Calculated static permittivity and Poisson's ratio of crystals of space group R-3m

Using PBEsol in Quantum ESPRESSO, we calculate the static permittivity and Poisson's ratio for each of 11 crystals of space group R-3m. The table shows the values.

```
crystal  static relative permittivity  Poisson's ratio
CaCN2                             8.1           0.3799
YInN2                            36.9           0.2597
InAlN2                           28.7           0.2406
HfZnN2                           68.9           0.3846
YGaN2                            50.4           0.3848
Al4InN5                          23.1           0.2045
LiHF2                             7.0           0.3259
SrCdF4                            8.7           0.3482
Sr2BrN                           15.2           0.2516
KN3                               4.4           0.3897
CdCN2                            12.0           0.3857
```

KN3 has the highest Poisson's ratio in the table, 0.3897, and Al4InN5 has the lowest Poisson's ratio, 0.2045. In this table, static permittivity and Poisson's ratio show no clear relation. The 3 crystals that contain indium have a mean Poisson's ratio of 0.2349, the others one of 0.3563.